Poisson's ratio, Young's modulus and transverse speed of sound across crystals of space group P4/mmm that contain oxygen

We run MACE-MPA-0 calculations in MACE on 9 crystals of space group P4/mmm that contain oxygen and collect their Poisson's ratio, Young's modulus and transverse speed of sound in the table below.

| crystal | Poisson's ratio | Young's modulus (GPa) | transverse speed of sound (km/s) |
|---|---|---|---|
| La2NiSiO6 | 0.260 | 271 | 4.0 |
| BaSr2Hf3O9 | 0.249 | 245 | 3.6 |
| Ba2HfNbO6 | 0.278 | 207 | 3.3 |
| Ba2LaTi3O8 | 0.275 | 189 | 3.5 |
| Sr2ZrOsO6 | 0.316 | 176 | 3.2 |
| NaLaRu2O6 | 0.374 | 130 | 2.8 |
| NdTiSO2 | 0.356 | 125 | 2.9 |
| Cd2SO | 0.350 | 94 | 2.3 |
| InAgO | 0.461 | 20 | 0.9 |

The Young's modulus runs from 20 GPa for InAgO up to 271 GPa for La2NiSiO6. If we compare any two crystals, the one with the higher transverse speed of sound most often has the higher Young's modulus as well. Compare Ba2LaTi3O8 with Ba2HfNbO6. With 3.5 km/s against 3.3 km/s, Ba2LaTi3O8 has the higher transverse speed of sound, yet its Young's modulus of 189 GPa comes out lower than the 207 GPa we find for Ba2HfNbO6. Among these crystals, 3 contain barium. Their Young's modulus averages 214 GPa, compared with 136 GPa for the others.